**Computed minimum optical phonon frequency, maximum zone-centre phonon frequency without LO shift and volume per atom for crystals of space group Pmm2**

Using Quantum ESPRESSO with PBEsol, the minimum optical phonon frequency, maximum zone-centre phonon frequency without LO shift and volume per atom were computed for 13 crystals of space group Pmm2. The table below summarises the results.

\begin{tabular}{lrrr}
\hline
crystal & min. optical phonon at Γ (cm⁻¹) & max. phonon at Γ, no LO shift (cm⁻¹) & volume per atom (Å³) \\
\hline
Sr2ScNbO6 & -103.95 & 783.9 & 13.2 \\
ZnHgTeSe & 30.25 & 187.6 & 28.3 \\
ZnHgSeS & 31.16 & 270.3 & 23.7 \\
In4SbAs2P & 39.46 & 301.2 & 29.0 \\
Ga6Sb5P & 43.35 & 333.9 & 26.9 \\
AlGaBiP & 54.10 & 383.2 & 25.5 \\
AlInSbAs & 54.98 & 322.6 & 28.4 \\
InBSbP & 56.33 & 763.4 & 21.1 \\
AlGaSbP & 72.94 & 397.4 & 24.2 \\
BeCdSeS & 82.35 & 512.5 & 20.4 \\
Mg3ZnO4 & 90.54 & 546.7 & 11.1 \\
AlGaAsP & 93.33 & 423.1 & 21.5 \\
BPC2 & 444.06 & 1025.4 & 8.2 \\
\hline
\end{tabular}

The volume per atom and the maximum zone-centre phonon frequency without LO shift generally moved in opposite directions: a larger volume per atom mostly went with a lower maximum zone-centre phonon frequency without LO shift. Compared with ZnHgSeS, Ga6Sb5P had a larger volume per atom, 26.9 Å³ against 23.7 Å³, and yet a higher maximum zone-centre phonon frequency without LO shift, 333.9 cm⁻¹ against 270.3 cm⁻¹, contrary to the tendency. The largest volume per atom in the table was that of In4SbAs2P (29.0 Å³), and the smallest was that of BPC2 (8.2 Å³). The 5 crystals that contain antimony had a mean volume per atom of 25.9 Å³, compared with 19.0 Å³ for the others.

In the table of phonon frequencies, a negative value stood for an imaginary frequency, which meant that the structure was not stable in this form.